# Point defects in crystals that contain lanthanum: change in volume per atom, substitution energy and distance to the site's neighbours

The following table gives calculated change in volume per atom, substitution energy and distance to the site's neighbours for 10 point defects in crystals that contain lanthanum. The calculations used PET-OMAD-S and were carried out with UPET 0.3.1.

```
crystal	crystal structure	defect	change in volume (%)	substitution energy (eV)	mean distance to neighbours (Å)
LaRu2P2	I4/mmm	Sr-doped, cell of 25 atoms	0.8	0.571	3.2790
La2Zn2SbAsO2	P4mm	In-doped, cell of 32 atoms	2.2	0.788	2.9666
LaIrGe3	I4mm	In-doped, cell of 25 atoms	1.6	0.732	2.5852
La5Sb3	P6_3/mcm	Pb-doped, cell of 32 atoms	0.4	1.108	3.4922
La5Pb3Cl	P6_3/mcm	Si-doped, cell of 36 atoms	-1.0	-0.082	3.5070
LaHg	P4/mmm	Zn-doped, +3% biaxial strain in the (001) plane, cell of 32 atoms	-0.8	0.615	3.5111
BaLaCuBO5	P4bm	Ag-doped, cell of 36 atoms	2.1	1.084	2.1029
La2SnS5	Pbam	Bi-doped, cell of 32 atoms	0.4	0.714	2.7656
LaCuO3	R-3c	Ag-doped, cell of 40 atoms	2.2	1.330	2.0954
LaPtSb	half-Heusler	Cd-doped, cell of 24 atoms	0.3	1.506	3.0282
```

A larger distance to the site's neighbours goes, for most of the crystals, with a smaller change in volume per atom. In-doped La2Zn2SbAsO2 and In-doped LaIrGe3 run against the tendency: with a distance to the site's neighbours of 2.9666 Å against 2.5852 Å, In-doped La2Zn2SbAsO2 has the larger distance to the site's neighbours, whereas its change in volume per atom, 2.2 % against 1.6 %, is larger. Separating the 3 crystals that contain oxygen from the others gives mean values of the change in volume per atom of 2.2 % and 0.2 %, respectively.